This entry covers 9 crystals that contain magnesium. Their volume per atom and band gap come from PBE calculations run in the unnamed plane-wave code. The column for the mean atomic mass is taken from the formula rather than from the calculations.

```
crystal       structure  volume per atom (Å³)  mean atomic mass (u)  band gap (eV)
Mg3Al2Pd3          Pmm2                16.505                 55.77          0.000
CaMgGeSe3           P-6                25.925                 62.32          0.000
Mg6InCd          P4/mmm                22.504                 46.63          0.000
Li2MgHg          P4/mmm                18.978                 59.69          0.000
Na8MgIn3Pb4       P-6m2                30.341                 86.34          0.000
MgZn2As2P4        P-42m                21.550                 47.65          0.000
Li2MgNb2O7       I4/mmm                11.790                 28.00          1.550
SrMgNb2Pb2O9      P-3m1                13.416                 57.08          2.802
MgAl2O4            Imma                 9.567                 20.32          4.548
```

A larger band gap tends to come with a smaller volume per atom in this table. It does not hold for SrMgNb2Pb2O9 and Li2MgNb2O7. Here the crystal with the larger band gap, SrMgNb2Pb2O9 (2.802 eV against 1.550 eV), is also the one whose volume per atom is larger (13.416 Å³ against 11.790 Å³).